Crystals that contain vanadium: Poisson's ratio, effective hole mass and longitudinal speed of sound

For 6 crystals that contain vanadium, we calculated the Poisson's ratio, effective hole mass and longitudinal speed of sound. The calculations used r2SCAN and were carried out in VASP 6.6.1.

| crystal | Poisson's ratio | hole mass (mₑ) | longitudinal speed of sound (km/s) |
|---|---|---|---|
| MgVSe2 (C2/m) | 0.237 | 1.34 | 5.3 |
| MgVS2 (C2/m) | 0.229 | 1.36 | 7.0 |
| VGaO4 (Cmcm) | 0.263 | 1.80 | 6.6 |
| VAlO4 (Cmcm) | 0.243 | 1.94 | 7.8 |
| V2Cd2O7 (C2/m) | 0.356 | 2.07 | 5.4 |
| MgV2O6 (C2/m) | 0.246 | 3.71 | 5.0 |

As a rule, the Poisson's ratio is higher where the effective hole mass is larger. The tendency does not hold for MgVS2 and MgVSe2. Of the two, MgVS2 has the larger effective hole mass, at 1.36 mₑ compared with 1.34 mₑ. But its Poisson's ratio of 0.229 is lower than the 0.237 of MgVSe2. At the top of the effective hole mass scale sits MgV2O6, with 3.71 mₑ. At the bottom sits MgVSe2, with 1.34 mₑ.